I calculated the minimum direct gaps of 13 crystals that contain bromine with G0W0@PBE. The program used was ABINIT. The results are collected in the table. The atomic positions and cells were relaxed with PBE beforehand. The mean atomic mass depends only on the chemical formula. It is therefore not a calculated property.

```
crystal	minimum direct gap (eV)	mean atomic mass (u)
PbBr2 (rutile)	3.9	122
Cs2IBr (P4/mmm)	5.6	118
CsPbBr3 (cubic perovskite)	2.7	116
RbPb2PBr2 (P-6m2)	0.6	115
TaBrO2 (P4/mmm)	3.1	73
CuBr (zinc blende)	1.0	72
K2IBr (P4/mmm)	5.3	71
Cs2Na2PBr (P4mm)	0.9	70
Na3I2Br (P-3m1)	5.3	67
KBr (rock salt)	6.8	60
CaMgAsBr (Pmm2)	2.2	55
K3BrCl2 (P-3m1)	7.3	45
K2Na2PBr (P4mm)	0.7	39
```

There is no obvious pattern linking the mean atomic mass to the minimum direct gap in these data.